## A table of crystals of two elements with their transverse speed of sound, density of states near the Fermi level and Poisson's ratio

The table below lists the transverse speed of sound, density of states near the Fermi level and Poisson's ratio of 11 crystals of two elements, all calculated with PBE in VASP.

```
crystal    structure  transverse speed of sound (km/s)  DOS within 0.2 eV of the Fermi level (states/eV per atom)  Poisson's ratio
SrAl2    cubic Laves                               3.4                                                      0.494             0.19
ScP        rock salt                               4.4                                                      0.128             0.23
HfN        rock salt                               3.4                                                      0.310             0.26
LaBi       rock salt                               1.8                                                      0.138             0.27
CaNi2    cubic Laves                               2.8                                                      0.923             0.30
PtW3      Cu3Au type                               2.5                                                      0.768             0.32
AlRh            R-3m                               3.0                                                      0.744             0.33
YSe        rock salt                               2.3                                                      0.522             0.33
Pt3Pb     Cu3Au type                               1.5                                                      0.288             0.38
LaAu3         P4/mmm                               1.0                                                      0.444             0.42
TiAl2       fluorite                               1.7                                                      0.666             0.45
```

As a rule, a higher Poisson's ratio tends to come with a lower transverse speed of sound in this table, though not in every case. Compare AlRh and LaBi. AlRh has the higher Poisson's ratio, 0.33 against 0.27. But its transverse speed of sound, 3.0 km/s, is higher than the 1.8 km/s of LaBi. Reading down the Poisson's ratio column, TiAl2 has the highest value at 0.45, and SrAl2 has the lowest at 0.19.